# Crystals that contain sodium and their calculated formation energy, density and mean nearest-neighbour distance

Calculations with SevenNet-l3i5, carried out in SevenNet, provide the formation energy, density and mean nearest-neighbour distance of the 8 crystals that contain sodium listed in the table below.

| crystal | formation energy (eV/atom) | density (g/cm³) | mean nearest-neighbour distance (Å) |
|---|---|---|---|
| NaLiC2 (Imm2) | 0.11 | 1.44 | 1.854 |
| NaMn2InTe4 (I-42m) | -0.37 | 4.48 | 2.804 |
| Na2SrTa2Te7 (I4/mmm) | -0.47 | 5.51 | 2.878 |
| Na3SbS4 (I-43m) | -0.77 | 2.81 | 2.590 |
| KNa2SbS4 (I-42m) | -0.82 | 2.67 | 2.629 |
| NaLiSe2 (P3m1) | -0.84 | 3.40 | 2.694 |
| Na3HF2 (C2/m) | -1.88 | 2.29 | 2.335 |
| NaLiTi4O6 (P-3m1) | -2.50 | 4.43 | 2.118 |

Of the crystals in the table, Na2SrTa2Te7 has the highest density (5.51 g/cm³) and NaLiC2 the lowest (1.44 g/cm³). On the whole, the mean nearest-neighbour distance is larger where the density is higher. NaLiTi4O6 departs from this tendency: its density is higher than that of KNa2SbS4 (4.43 g/cm³ against 2.67 g/cm³), yet its mean nearest-neighbour distance is smaller (2.118 Å against 2.629 Å). A similar density, 4.48 g/cm³ for NaMn2InTe4 and 4.43 g/cm³ for NaLiTi4O6, does not imply a similar mean nearest-neighbour distance: the values are 2.804 Å and 2.118 Å.